**Crystals that contain gallium: calculated band gaps**

This screening covered 11 crystals that contain gallium. Their band gaps were computed with optB88-vdW in VASP and are collected in the table. The atomic positions and cell shapes had already been relaxed with LDA, not with the method used for these calculations. The mean atomic mass is not a calculated result. It follows directly from the chemical formula.

<table>
<tr><th>crystal</th><th>structure</th><th>band gap (eV)</th><th>mean atomic mass (u)</th></tr>
<tr><td>GaAlAs2</td><td>Cm</td><td>1.0</td><td>61.6</td></tr>
<tr><td>ScGa2N3</td><td>P3m1</td><td>2.4</td><td>37.7</td></tr>
<tr><td>AlGa2N3</td><td>P3m1</td><td>2.6</td><td>34.7</td></tr>
<tr><td>GaAs</td><td>wurtzite</td><td>0.5</td><td>72.3</td></tr>
<tr><td>Ga2InN3</td><td>P3m1</td><td>0.4</td><td>49.4</td></tr>
<tr><td>InGaZnO4</td><td>R3m</td><td>1.4</td><td>44.8</td></tr>
<tr><td>Ga2BSb3</td><td>Cc</td><td>0.4</td><td>85.9</td></tr>
<tr><td>Ga3Sb2As</td><td>I-4m2</td><td>0.0</td><td>87.9</td></tr>
<tr><td>Ga2SbN3</td><td>P3m1</td><td>0.0</td><td>50.5</td></tr>
<tr><td>Ga2BP3</td><td>Cc</td><td>1.1</td><td>40.5</td></tr>
<tr><td>GaAl3As4</td><td>Cm</td><td>1.1</td><td>56.3</td></tr>
</table>

Mean band gap: 0.1 eV for the 3 crystals that contain antimony, 1.3 eV for all others. On the whole, the higher the mean atomic mass, the smaller the band gap. Compare GaAs and Ga2SbN3. The mean atomic mass of GaAs (72.3 u) is higher than that of Ga2SbN3 (50.5 u), but the band gap of GaAs (0.5 eV) is larger than that of Ga2SbN3 (0.0 eV).